The table lists the density, minimum optical phonon frequency, maximum zone-centre phonon frequency without LO shift and mean nearest-neighbour distance of 15 crystals that contain niobium, calculated with PET-OMAD-S in UPET.

```
crystal,structure,density (g/cm³),min. optical phonon at Γ (cm⁻¹),"max. phonon at Γ, no LO shift (cm⁻¹)",mean nearest-neighbour distance (Å)
NbVC,P3m1,7.1,191,645,2.078
NbCoPb,half-Heusler,11.1,181,239,2.592
TaNbSi,P3m1,9.7,153,457,2.518
TaNbVN3,Amm2,10.2,152,612,2.143
NbZn3,Cu3Au type,8.2,134,247,2.742
Ti2Ta2NbC5,Imm2,9.6,111,658,2.175
Nb6As5P,C2,7.9,105,349,2.569
Zr2HfNb2N5,R3m,9.2,94,561,2.219
Nb6BiSb,Pm-3,10.0,93,224,2.690
Ta3NbC4,P4/mmm,12.9,91,634,2.208
Zr3Hf2NbN6,P3m1,9.8,73,637,2.234
Sc2Nb2CuAu,Cm,8.4,57,254,2.705
Nb2SbAsO10,Pm,4.9,24,946,1.886
TaNbCN,Amm2,11.6,-63,657,2.172
HfTaNb2N4,P2/m,11.7,-239,608,2.191
```

Across these entries, minimum optical phonon frequency and density vary without a clear connection. Ta3NbC4 has the highest density in the table (12.9 g/cm³), and Nb2SbAsO10 has the lowest (4.9 g/cm³). A negative frequency in the table denotes an imaginary mode, so the structure is not stable in this form.